Crystals that contain lead and their calculated minimum optical phonon frequency, mean nearest-neighbour distance and bulk modulus

For 11 crystals that contain lead, the minimum optical phonon frequency, mean nearest-neighbour distance and bulk modulus were calculated with vdW-DF-cx using SIESTA, and the results are collected in the table below.

| crystal | structure | min. optical phonon at Γ (cm⁻¹) | mean nearest-neighbour distance (Å) | bulk modulus (GPa) |
|---|---|---|---|---|
| GePbO2 | P4mm | 92 | 2.17 | 49 |
| TiPbSeO2 | P4/mmm | -380 | 2.28 | 116 |
| Pb4Bi2O | I4/mmm | -88 | 2.77 | 50 |
| GeSnPb2 | P-4m2 | 18 | 2.83 | 37 |
| GePbSeS | R3m | 63 | 2.83 | 58 |
| Mg2Pb | antifluorite | 183 | 2.98 | 42 |
| KPbCl3 | cubic perovskite | -65 | 3.02 | 29 |
| Li2SnPb | P4/mmm | 23 | 3.03 | 34 |
| YPbPTe | P4/mmm | -52 | 3.04 | 64 |
| HgPbTe2 | R-3m | 49 | 3.09 | 50 |
| YPb3 | Cu3Au type | 66 | 3.42 | 55 |

Within this table, the minimum optical phonon frequency and the bulk modulus show no clear relation to each other. Of the crystals in the table, TiPbSeO2 has the highest bulk modulus (116 GPa) and KPbCl3 the lowest (29 GPa). The mean bulk modulus is 72 GPa for the 3 crystals that contain oxygen and 46 GPa for those that do not.

In the table of phonon frequencies, negative values denote imaginary frequencies. Their presence indicates that the structure is not stable in this form. These results do not indicate whether all of the crystals can be made. Some of them remain purely theoretical.